## Calculated density of states near the Fermi level and work function: films with (100) faces

The density of states near the Fermi level and work function in the following table are calculated values. They were obtained with PBE in VASP for 10 films with (100) faces.

```
crystal           crystal structure                     film  DOS within 0.2 eV of the Fermi level (states/eV per atom)  work function (eV)
CoNi3Si4(100)                P2_1/m                    7.7 Å                                                       0.48               5.018
Ir5S2O8(100)                      –   11 Å, S at the surface                                                       0.62               5.344
La3ZnAl2Ga3(100)                  –  13 Å, Zn at the surface                                                       0.93               3.125
Rh5Ir(100)                     C2/m                   19.9 Å                                                       1.43               5.107
HfTiN(100)                   Pmn2_1                    7.9 Å                                                       0.85               3.223
Al3Ag(100)                        –  10 Å, Al at the surface                                                       0.35               4.048
Al2WMoSi2(100)                    –   8 Å, Al at the surface                                                       0.77               3.295
YPt2Si2(100)                 P4/nmm                    6.3 Å                                                       0.70               4.372
AlIn6(100)                     C2/m                   17.5 Å                                                       0.49               3.871
Ti2W5Si5Ge3(100)                  –   8 Å, Ti at the surface                                                       0.58               4.163
```

The highest density of states near the Fermi level in the table belongs to Rh5Ir(100) and the lowest density of states near the Fermi level to Al3Ag(100). If you sort the crystals by work function, the density of states near the Fermi level column shows no clear pattern.